We calculated the outward shift of the neighbours, maximum shift of a host atom and gap between filled and empty levels of 8 point defects in crystals that contain gold with r2SCAN, using VASP 6.6.1, and collected the results in the table below.

<table>
<tr><th>crystal</th><th>crystal structure</th><th>defect</th><th>mean outward shift of neighbours (Å)</th><th>max. shift of a host atom (Å)</th><th>gap between filled and empty levels (eV)</th></tr>
<tr><td>AgAuF4</td><td>I4/mcm</td><td>Ag-on-Au antisite, cell of 24 atoms</td><td>0.0</td><td>0.035</td><td>0.20</td></tr>
<tr><td>SrAu2O4</td><td>I4_1/a</td><td>Sr vacancy, cell of 27 atoms</td><td>0.1</td><td>0.115</td><td>0.00</td></tr>
<tr><td>Au2O3</td><td>Fdd2</td><td>O vacancy (2-fold site), cell of 29 atoms</td><td>−0.2</td><td>0.214</td><td>0.86</td></tr>
<tr><td>AgAuTe4</td><td>P2/c</td><td>Ag vacancy, cell of 23 atoms</td><td>−0.1</td><td>0.185</td><td>0.00</td></tr>
<tr><td>YAuO2</td><td>P6_3/mmc</td><td>O vacancy, cell of 31 atoms</td><td>−0.2</td><td>0.779</td><td>2.87</td></tr>
<tr><td>Sr2Au2AsP</td><td>P-6m2</td><td>P-on-As antisite, cell of 24 atoms</td><td>−0.1</td><td>0.100</td><td>0.00</td></tr>
<tr><td>K3AuGe4</td><td>Pmmn</td><td>Ge vacancy (site 2 of 2), cell of 31 atoms</td><td>−0.1</td><td>0.531</td><td>0.32</td></tr>
<tr><td>Al2CuAuO4</td><td>P-6m2</td><td>O vacancy (next to 3 Al and 1 Cu), cell of 31 atoms</td><td>−0.1</td><td>0.344</td><td>1.38</td></tr>
</table>

For the 4 crystals that contain oxygen, the mean gap between filled and empty levels came to 1.28 eV. For the remaining crystals it came to 0.13 eV. The maximum shift of a host atom tended to rise with the gap between filled and empty levels. The comparison of the Ag-on-Au antisite in AgAuF4 with the Sr vacancy in SrAu2O4 ran counter to this: a gap between filled and empty levels of 0.20 eV against 0.00 eV came with a maximum shift of a host atom of 0.035 Å against 0.115 Å, so the maximum shift of a host atom of the Ag-on-Au antisite in AgAuF4 was smaller.